The table below gives distance to the site's neighbours and change in volume per atom for 13 point defects in crystals that contain indium. All values were obtained from PET-OMat-S calculations carried out in UPET.

| crystal | crystal structure | defect | mean distance to neighbours (Å) | change in volume (%) |
|---|---|---|---|---|
| In6SbAs5 | P3m1 | 16.7% Cd | 2.69 | -0.7 |
| AlInO3 | R32 | 25% Sn | 2.22 | 1.6 |
| In4SbP3 | P-43m | As-doped, cell of 32 atoms | 2.69 | 0.7 |
| Mg2InAgS4 | I-42m | 12.5% Bi | 2.83 | 5.8 |
| MnIn2FeO6 | P-6m2 | Sn-doped, cell of 30 atoms | 2.14 | -0.4 |
| Nb6AlIn | Pm-3 | 8.33% Ta | 3.06 | 0.0 |
| In3Ag5 | P-3m1 | Zn-doped, cell of 32 atoms | 2.97 | -0.4 |
| ScInN2 | C2/m | S-doped, cell of 32 atoms | 2.52 | 3.9 |
| Sc4InN5 | R-3m | 6.25% Zr | 2.24 | 0.4 |
| InAlN2 | P3m1 | Mg-doped, cell of 36 atoms | 2.15 | 1.2 |
| Y4AlInN6 | P3m1 | 16.7% C | 2.44 | 1.8 |
| Ba2LiInO4 | P4/mmm | 12.5% La | 2.65 | -1.2 |
| In2Ag | I4/mcm | 12.5% Cd | 3.05 | 1.3 |

The largest change in volume per atom in the table belongs to Mg2InAgS4 with 12.5% Bi (5.8 %), and the smallest to Ba2LiInO4 with 12.5% La (-1.2 %). No systematic connection between the change in volume per atom and the distance to the site's neighbours is apparent in these results.